I ran PBE calculations in VASP for 10 crystals that contain aluminium and collected their mean nearest-neighbour distance and Fermi velocity in the table below. The mean atomic mass in the table is not a calculated result. It follows directly from the chemical formula.

```
crystal,mean nearest-neighbour distance (Å),mean atomic mass (u),mean Fermi velocity (×10⁵ m/s)
ZrHf2Al (Pmm2),3.05,119,2.6
TiAlCoCu (P4mm),2.52,49,2.8
AlCoMo2 (F-43m),2.64,69,2.1
Al3Co (R-3m),2.54,35,5.2
AlCu2Ru (P4/mmm),2.56,64,3.2
AlCo (Pmmn),2.46,43,2.1
AlCdCoRu (P4mm),2.58,75,2.9
AlAu2 (I4/mmm),2.76,140,11.6
ZrAlSiC (R3m),2.32,40,4.6
LuZrNbAl (Pmm2),3.00,97,2.6
```

Of all entries, ZrHf2Al shows the largest mean nearest-neighbour distance (3.05 Å), while ZrAlSiC shows the smallest mean nearest-neighbour distance (2.32 Å). Sorting the table by mean nearest-neighbour distance puts most crystals in a similar order by mean atomic mass, so a larger mean nearest-neighbour distance usually means a higher mean atomic mass. An example against the trend: Al3Co has a larger mean nearest-neighbour distance than AlCo, 2.54 Å compared with 2.46 Å, and still a lower mean atomic mass, 35 u compared with 43 u.